Calculated distance to the site's neighbours, change in volume per atom and gap between filled and empty levels of selenium-doped crystals

Using the unnamed code with r2SCAN, we computed the distance to the site's neighbours, change in volume per atom and gap between filled and empty levels for a set of 16 selenium-doped crystals, listed in the table that follows.

\begin{tabular}{lrrrrr}
\hline
crystal & crystal structure & defect & mean distance to neighbours (Å) & change in volume (\%) & gap between filled and empty levels (eV) \\
\hline
Zn2Sn2Sb3As & C2 & Se-doped, cell of 32 atoms & 2.70 & -0.27 & 0.00 \\
Ga2BP3 & Cc & Se-doped, cell of 36 atoms & 2.17 & 0.71 & 0.00 \\
CdSnAs2 & P-4m2 & Se-doped, cell of 32 atoms & 2.75 & 0.84 & 0.00 \\
In4SbAs2P & P3m1 & Se-doped, cell of 32 atoms & 2.80 & 1.75 & 0.00 \\
Al4SbAsP2 & R3m & Se-doped, cell of 32 atoms & 2.55 & -1.77 & 0.00 \\
K2PdBr4 & P4/mmm & Se-doped, cell of 28 atoms & 2.35 & 0.17 & 0.53 \\
MgGeAs2 & I-42d & Se-doped, cell of 32 atoms & 2.63 & 1.56 & 0.55 \\
Mg2AsN3 & Cmc2\_1 & Se-doped, cell of 48 atoms & 2.36 & 4.00 & 0.74 \\
SnS2 & Fd-3m & Se-doped, cell of 24 atoms & 2.55 & -1.11 & 1.21 \\
MgCu2SiS4 & Pmn2\_1 & Se-doped, cell of 32 atoms & 2.41 & 1.01 & 2.12 \\
Mg2GeO4 & spinel & Se-doped, cell of 56 atoms & 2.18 & 3.57 & 2.40 \\
LaCuO2 & R-3m & Se-doped, cell of 32 atoms & 2.09 & 3.85 & 2.49 \\
Bi2SiO5 & Cmc2\_1 & Se-doped, cell of 32 atoms & 2.19 & 6.80 & 2.81 \\
Si3N4 & P31c & Se-doped, cell of 28 atoms & 1.96 & 3.37 & 2.83 \\
La2O3 & P-3m1 & Se-doped, cell of 45 atoms & 2.81 & 4.33 & 3.61 \\
Ba3SiO5 & I4/mcm & Se-doped, cell of 36 atoms & 2.23 & 5.68 & 3.98 \\
\hline
\end{tabular}

Take Se-doped Bi2SiO5 and Se-doped Si3N4. Their gap between filled and empty levels is almost the same, 2.81 eV and 2.83 eV, but the change in volume per atom comes out clearly different, 6.80 % and 3.37 %. As a rule, though not without exceptions, a crystal with a larger gap between filled and empty levels in this table also has a larger change in volume per atom. Compare Se-doped SnS2 with Se-doped In4SbAs2P: the gap between filled and empty levels is larger for Se-doped SnS2 (1.21 eV against 0.00 eV), while the change in volume per atom is smaller (−1.11 % against 1.75 %).